# Computed mean nearest-neighbour distance, work function and density of states near the Fermi level of single layers that contain selenium

For 6 single layers that contain selenium, the mean nearest-neighbour distance, work function and density of states near the Fermi level were calculated with rev-vdW-DF2 in Quantum ESPRESSO 7.5. The results are given below.

| crystal | mean nearest-neighbour distance (Å) | work function (eV) | DOS within 0.2 eV of the Fermi level (states/eV per atom) |
|---|---|---|---|
| GeTeSe | 2.701 | 5.23 | 0.874 |
| ReTeSe | 2.602 | 4.53 | 0.704 |
| Zr2TiWSe8 | 2.592 | 5.23 | 0.554 |
| HfWSe4 | 2.584 | 5.73 | 0.560 |
| TiSe2 | 2.554 | 5.51 | 0.281 |
| VSe2 | 2.472 | 5.27 | 0.862 |

The mean nearest-neighbour distance ranges from 2.472 Å for VSe2 to 2.701 Å for GeTeSe. As a rule, the work function falls as the mean nearest-neighbour distance rises, although individual crystals deviate. Compare HfWSe4 and VSe2: the mean nearest-neighbour distance is 2.584 Å for HfWSe4 and 2.472 Å for VSe2, so HfWSe4 has the larger mean nearest-neighbour distance. Its work function is nevertheless larger, at 5.73 eV against 5.27 eV.